Computed minimum optical phonon frequency, minimum direct gap and density of selected crystals that contain germanium

We calculated the minimum optical phonon frequency, minimum direct gap and density of 7 crystals that contain germanium with r2SCAN, using VASP. The results are summarized in the table.

| crystal | min. optical phonon at Γ (cm⁻¹) | minimum direct gap (eV) | density (g/cm³) |
|---|---|---|---|
| Si3Ge (Fmm2) | 135.7 | 0.5 | 3.0 |
| TiGe2O6 (C2) | 97.5 | 4.8 | 3.5 |
| Si5Ge3 (P-43m) | 111.3 | 0.7 | 3.5 |
| SiGe (Pmna) | 78.0 | 0.8 | 3.9 |
| CsGeI2Br (Pmmm) | −118.4 | 2.0 | 4.5 |
| TiGeO3 (cubic perovskite) | −241.9 | 2.5 | 4.9 |
| SiGe7 (P-4m2) | 80.4 | 0.7 | 5.0 |

As a rule, the density is lower where the minimum optical phonon frequency is higher, though the trend is not strict. For SiGe7 and CsGeI2Br, the relation is reversed. The minimum optical phonon frequency of SiGe7 is higher (80.4 cm⁻¹ against −118.4 cm⁻¹), but its density is higher (5.0 g/cm³ against 4.5 g/cm³).

The 4 crystals that contain silicon have a mean minimum optical phonon frequency of 101.3 cm⁻¹, while the others have a mean of −87.6 cm⁻¹. The highest minimum optical phonon frequency in the table belongs to Si3Ge, at 135.7 cm⁻¹, and the lowest to TiGeO3, at −241.9 cm⁻¹.

Imaginary phonon frequencies are given here as negative values. A structure with one or more of them is not stable in this form.